The table lists the minimum direct gaps of 13 crystals of two elements, calculated with B3PW91 in PySCF. A relaxation with PBE preceded these calculations and supplied the crystal structures. The mean atomic mass is determined by the formula and is independent of the calculations.

| crystal | minimum direct gap (eV) | mean atomic mass (u) |
|---|---|---|
| InN (wurtzite) | 0.8 | 64 |
| ZrO2 (P4_2/nmc) | 6.0 | 41 |
| BN (wurtzite) | 10.2 | 12 |
| PbSe (rock salt) | 1.2 | 143 |
| SiGe (wurtzite) | 1.4 | 50 |
| InAs (wurtzite) | 0.5 | 95 |
| BAs (zinc blende) | 4.6 | 43 |
| GaN (wurtzite) | 3.2 | 42 |
| AlN (wurtzite) | 5.9 | 20 |
| TlCl (CsCl type) | 3.3 | 120 |
| InP (wurtzite) | 1.5 | 73 |
| CaC2 (I4/mmm) | 4.2 | 21 |
| GaAs (zinc blende) | 1.1 | 72 |

On the whole, the mean atomic mass falls as the minimum direct gap rises, though the trend admits exceptions. One departure from the trend concerns TlCl and InN. The minimum direct gap is 3.3 eV for TlCl and 0.8 eV for InN, while the mean atomic mass is 120 u and 64 u respectively, so the mean atomic mass of TlCl is higher. Averaged over the 3 crystals that contain indium, the minimum direct gap is 0.9 eV, compared with 4.1 eV for the remaining entries.